Computed net spin moment per atom and work function of films that contain oxygen

The table lists the net spin moment per atom and work function of 10 films that contain oxygen, calculated with PW91 in SIESTA. The structures are relaxed with PBEsol first and then used as they are.

```
crystal         crystal structure                     film  net moment per atom (μB)  work function (eV)
TiVO4(100)                P-42_1m                    4.6 Å                       0.2                 5.1
TiTaO4(110)                I4_1md                    4.7 Å                       0.2                 4.3
VSnO4(100)                   Cmmm                    9.7 Å                       0.2                 6.8
Sr2HfRuO6(100)               I4/m                    8.4 Å                       0.2                 4.1
VO2(100)                 P4_2/mnm                   11.3 Å                       0.3                 5.7
MgNi2O3(10-10)              P-3m1                   10.3 Å                       0.5                 4.4
Mg2Mn3O5(001)                   –  11 Å, Mg at the surface                       1.4                 2.1
Mn3Co2O5(001)                   –  11 Å, Co at the surface                       1.8                 3.8
Mn3Fe2O5(001)                   –  11 Å, Fe at the surface                       2.1                 3.3
MnO(001)                        –  11 Å, Mn at the surface                       2.4                 2.8
```

At 6.8 eV, the work function of VSnO4(100) is the largest in the set. Mg2Mn3O5(001) has the smallest, 2.1 eV. The work function and the net spin moment per atom mostly move in opposite directions across the table. VO2(100) and TiTaO4(110) go the other way. VO2(100) has the larger work function, 5.7 eV against 4.3 eV, and still its net spin moment per atom is larger, 0.3 μB against 0.2 μB. Another exception involves MgNi2O3(10-10) and Sr2HfRuO6(100). MgNi2O3(10-10) shows the larger work function, 4.4 eV versus 4.1 eV, but its net spin moment per atom of 0.5 μB is larger than the 0.2 μB of Sr2HfRuO6(100). Crystals that contain vanadium, 3 in all, average 5.9 eV in work function, against 3.5 eV for the remainder.